**Table: transverse speed of sound and elastic constant C44 of crystals of four elements**

Here are transverse speed of sound and elastic constant C44 for 15 crystals of four elements. None of these are measured. They were calculated with SevenNet-l3i5 in SevenNet.

| crystal | structure | transverse speed of sound (km/s) | C44 (GPa) |
|---|---|---|---|
| Sc2GaInO6 | P-6m2 | 3.494 | 75.2 |
| TaRuPb2O6 | P4/mmm | 2.586 | 49.9 |
| GaIn2Te2Se | P3m1 | 1.725 | 23.4 |
| CuAgIrRu | P4mm | 2.227 | 70.5 |
| GaHgSbSe | R3m | 1.540 | 14.0 |
| Zn3Si2GeP6 | P31m | 2.665 | 25.1 |
| AlInBiAs | R3m | 1.623 | 12.6 |
| LuGa2InO6 | P-3m1 | 3.181 | 94.5 |
| Ba2ScTiO6 | Fm-3m | 3.605 | 69.7 |
| HfNbCrN3 | P3m1 | 2.320 | 80.7 |
| In2NiPdSn4 | P-3m1 | 1.254 | 15.5 |
| SrHfO2F2 | R3m | 2.667 | 70.2 |
| CsLaSb2O7 | P4/mmm | 2.572 | 21.1 |
| Mg4TeSeS2 | P3m1 | 2.479 | 16.0 |
| TaNb2CN2 | P-6m2 | 3.900 | 137.8 |

As a rule, a higher elastic constant C44 comes with a higher transverse speed of sound. The rule is not strict. The tendency does not hold for CuAgIrRu and Zn3Si2GeP6. The elastic constant C44 is 70.5 GPa for CuAgIrRu and 25.1 GPa for Zn3Si2GeP6. The transverse speed of sound is 2.227 km/s for CuAgIrRu and 2.665 km/s for Zn3Si2GeP6, so lower for CuAgIrRu. The elastic constant C44 of CuAgIrRu is 70.5 GPa. For Ba2ScTiO6, it is 69.7 GPa, nearly the same. But the transverse speed of sound values are 2.227 km/s and 3.605 km/s. The transverse speed of sound ranges from 1.254 km/s for In2NiPdSn4 to 3.900 km/s for TaNb2CN2.